### Gallium-doped crystals, with calculated substitution energy and distance to the site's neighbours

Values of substitution energy and distance to the site's neighbours for 12 gallium-doped crystals. They were calculated in UPET with PET-MAD-S 1.6.

```
crystal	crystal structure	defect	substitution energy (eV)	mean distance to neighbours (Å)
Mg3CuO4	Pm-3m	Ga-doped, cell of 32 atoms	-2.526	1.986
La4InTe3	I4/mmm	Ga-doped, cell of 32 atoms	-0.418	3.165
Li2GePbS4	I-42m	Ga-doped, cell of 32 atoms	-0.273	2.264
Si2GeC	P3m1	Ga-doped, cell of 36 atoms	0.122	1.979
Si13Ge3	Cm	Ga-doped, cell of 32 atoms	0.160	2.390
WMoSi3Ge	P4mm	Ga-doped, cell of 24 atoms	0.308	2.672
AlMoB	Cmcm	Ga-doped, cell of 30 atoms	0.404	2.334
SrPtAs	P6_3/mmc	Ga-doped, cell of 24 atoms	0.556	2.470
LiZn3	P6_3/mmc	Ga-doped, cell of 24 atoms	0.841	2.745
SiGeO4	Cmmm	Ga-doped, +1.6% biaxial strain in the (001) plane, cell of 24 atoms	1.265	1.952
HfSn3O8	P2/m	Ga-doped, cell of 24 atoms	1.793	2.006
SiC	P6_3mc	Ga-doped, cell of 48 atoms	1.929	1.982
```

- The substitution energy of Ga-doped SiC is 1.929 eV, the highest here. The substitution energy of Ga-doped Mg3CuO4 is -2.526 eV, the lowest here.
- There is no clear link between distance to the site's neighbours and substitution energy here.
- For Ga-doped Mg3CuO4 and Ga-doped HfSn3O8, the distance to the site's neighbours is close (1.986 Å, 2.006 Å). The substitution energy is -2.526 eV for Ga-doped Mg3CuO4 and 1.793 eV for Ga-doped HfSn3O8.

Defect energies are for neutral defects, with atoms exchanged with the pure elements.